**Young's modulus, elastic constant C33, density and elastic constant C44 of crystals of three elements**

We calculated the Young's modulus, elastic constant C33, density and elastic constant C44 of 10 crystals of three elements with SevenNet-l3i5, using SevenNet. The table collects the results.

| crystal | Young's modulus (GPa) | C33 (GPa) | density (g/cm³) | C44 (GPa) |
|---|---|---|---|---|
| NiAuSn2 (P3m1) | 60 | 121 | 10.1 | 25.16 |
| Co3Ni3Ru2 (P-4m2) | 272 | 318 | 10.1 | 149.39 |
| Ta5VN6 (P-62m) | 315 | 594 | 12.7 | 153.49 |
| AlAsO4 (P3_221) | 57 | 80 | 3.2 | 32.08 |
| MgSnP2 (P3m1) | 56 | 105 | 3.3 | 19.11 |
| Zr2NO (R-3m) | 214 | 309 | 7.2 | 87.08 |
| ZrVB2 (P4/mmm) | 257 | 423 | 5.4 | 53.72 |
| Hf2CN (P4/mmm) | 383 | 534 | 13.2 | 136.30 |
| TaGaC2 (P6_3mc) | 164 | 263 | 8.6 | 60.58 |
| CdCuO2 (R3m) | 42 | 158 | 6.0 | 11.49 |

Crystals with a higher Young's modulus mostly have a higher density too. ZrVB2 and NiAuSn2 go against this. ZrVB2 has the higher Young's modulus, 257 GPa to 60 GPa, while its density of 5.4 g/cm³ is lower than the 10.1 g/cm³ of NiAuSn2. The density ranges from 3.2 g/cm³ for AlAsO4 up to 13.2 g/cm³ for Hf2CN.